The table lists the longitudinal speed of sound, elastic constant C44, shear modulus and minimum optical phonon frequency of 7 crystals of four elements, calculated at the SevenNet-l3i5 level with SevenNet.

\begin{tabular}{lrrrr}
\hline
crystal & longitudinal speed of sound (km/s) & C44 (GPa) & shear modulus (GPa) & min. optical phonon at Γ (cm⁻¹) \\
\hline
MgCd2Hg3Se6 (P3m1) & 3.17 & 12 & 13.52 & 17.12 \\
Zr3HfTi2N6 (P-3m1) & 7.37 & 151 & 124.82 & 77.81 \\
BaSr2Hf3O9 (P-3m1) & 6.15 & 108 & 95.23 & -97.25 \\
Li2NbPO6 (R3) & 5.89 & 17 & 37.99 & 166.56 \\
CsRbGeF6 (P3m1) & 2.41 & 6 & 7.50 & 54.79 \\
BaSrZr2O6 (Fm-3m) & 6.96 & 74 & 87.58 & -136.35 \\
ZnAl4CdO8 (F-43m) & 7.72 & 107 & 74.85 & 151.44 \\
\hline
\end{tabular}

The highest elastic constant C44 in the table, 151 GPa, belongs to Zr3HfTi2N6, and the lowest, 6 GPa, to CsRbGeF6. With some exceptions, the crystals with a higher elastic constant C44 also show a higher shear modulus. This tendency is not without exceptions. Although ZnAl4CdO8 has the higher elastic constant C44 (107 GPa against 74 GPa for BaSrZr2O6), its shear modulus of 74.85 GPa is lower than that of BaSrZr2O6, 87.58 GPa. Where a phonon frequency in the table is negative, it should be read as imaginary, and the structure is accordingly not stable in this form.